The following table gives calculated values of substitution energy and distance to the site's neighbours for 6 germanium-doped crystals that contain tellurium. The calculations were carried out in SevenNet 0.13.0 at the SevenNet-l3i5 level.

```
crystal     crystal structure                      defect  substitution energy (eV)  mean distance to neighbours (Å)
AlAgTe2                 I-42d  Ge-doped, cell of 32 atoms                       1.5                           2.5420
CdTe              zinc blende  Ge-doped, cell of 32 atoms                       1.3                           2.8242
GaCd2AgTe4              I-42m  Ge-doped, cell of 32 atoms                       0.9                           2.7083
GaIn3Te4                I-42m  Ge-doped, cell of 32 atoms                       0.8                           2.7471
GaTlTe2                I4/mcm  Ge-doped, cell of 32 atoms                       0.8                           2.7190
Cu2HgSiTe4              I-42m  Ge-doped, cell of 40 atoms                       0.0                           2.6620
```

The values of distance to the site's neighbours give no useful indication of the substitution energy within this set of crystals. At the upper end of the distance to the site's neighbours values stands Ge-doped CdTe with 2.8242 Å, and at the lower end stands Ge-doped AlAgTe2 with 2.5420 Å.

Each defect is taken as neutral, and its energy is counted for atoms exchanged with the pure elements.